## Band gap and density in a set of crystals of three elements

All 14 crystals of three elements in the table were run with WC in GPAW 26.7.0, and the columns give band gap and density.

```
crystal,structure,band gap (eV),density (g/cm³)
BaGeF6,R-3m,5.8,4.90
Li3BrO,Pm-3m,4.3,3.09
SnSiO4,I-4,3.3,3.25
KLuS2,R-3m,2.1,4.82
ZnGeO3,R3c,1.6,6.43
Rb2SnBr6,Fm-3m,1.1,4.22
GeSnO4,P-4m2,0.7,6.67
GaIn2As3,Imm2,0.0,5.51
HfWC,P3m1,0.0,14.95
Al3AuRu2,P4/mmm,0.0,9.44
Ni2SeS,R-3m,0.0,6.92
MnGaNi2,Heusler,0.0,8.53
RbMnBi,P4/nmm,0.0,5.90
Ta2WB6,R-3m,0.0,12.56
```

HfWC has the highest density here (14.95 g/cm³), and Li3BrO the lowest (3.09 g/cm³). In general, a higher density goes with a smaller band gap in this table.

Not every crystal follows the trend. For GeSnO4 the density is 6.67 g/cm³, higher than the 5.51 g/cm³ of GaIn2As3, and still its band gap (0.7 eV) is larger than that of GaIn2As3 (0.0 eV). One more exception concerns BaGeF6 and SnSiO4. The density is 4.90 g/cm³ for BaGeF6 and 3.25 g/cm³ for SnSiO4, so the density of BaGeF6 is higher. Even so, BaGeF6 ends up with a band gap of 5.8 eV, which is larger than the 3.3 eV of SnSiO4. The density of BaGeF6 (4.90 g/cm³) is close to that of KLuS2 (4.82 g/cm³). Their band gap, however, is 5.8 eV and 2.1 eV respectively.